Worked example: elastic constant C11, elastic constant C13 and elastic constant C44 of crystals of three elements

The table below lists the calculated elastic constant C11, elastic constant C13 and elastic constant C44 of 19 crystals of three elements, obtained with PET-OMat-S in UPET.

| crystal | C11 (GPa) | C13 (GPa) | C44 (GPa) |
|---|---|---|---|
| Ca2ZnP2 (I4/mmm) | 78.2 | 11.04 | 4 |
| NaMgSb (P4/nmm) | 57.1 | 15.33 | 13 |
| SrLaBi (I4/mmm) | 48.6 | 21.59 | 21 |
| PtSnS4 (P-4m2) | 88.9 | 29.66 | 34 |
| Ca2PbN2 (I4/mmm) | 159.1 | 39.71 | 52 |
| Zn4BeSe5 (I-4m2) | 105.1 | 46.21 | 40 |
| Cu2SnBi (P-6m2) | 104.9 | 52.07 | 35 |
| Al2GaP3 (I-4m2) | 152.4 | 57.16 | 61 |
| CaCdO2 (P-4m2) | 123.9 | 75.35 | 29 |
| LuW6Sn6 (P6/mmm) | 262.6 | 77.57 | 49 |
| YAlN2 (P-6m2) | 176.0 | 79.23 | 107 |
| LiTaO3 (R3c) | 221.6 | 81.01 | 89 |
| FeCoNi6 (R-3m) | 313.6 | 86.46 | 20 |
| NiSnN2 (P3m1) | 233.2 | 97.81 | 17 |
| MgSiO3 (R3c) | 442.9 | 105.48 | 125 |
| VRuSi (P-62m) | 334.8 | 163.64 | 89 |
| TaNbMo3 (R3m) | 331.6 | 182.24 | 99 |
| ZrRu2N3 (P-3m1) | 533.8 | 188.89 | 155 |
| TaMo3N4 (R-3m) | 402.7 | 289.95 | 132 |

As a rule, though not without exceptions, a higher elastic constant C13 goes together with a higher elastic constant C11 in this table. Compare SrLaBi with Ca2ZnP2. With 21.59 GPa against 11.04 GPa, SrLaBi has the higher elastic constant C13, and still its elastic constant C11 is lower: 48.6 GPa against 78.2 GPa. The 3 crystals that contain tantalum have a mean elastic constant C13 of 184.40 GPa. The others average 71.70 GPa. The elastic constant C13 ranges from 11.04 GPa for Ca2ZnP2 up to 289.95 GPa for TaMo3N4.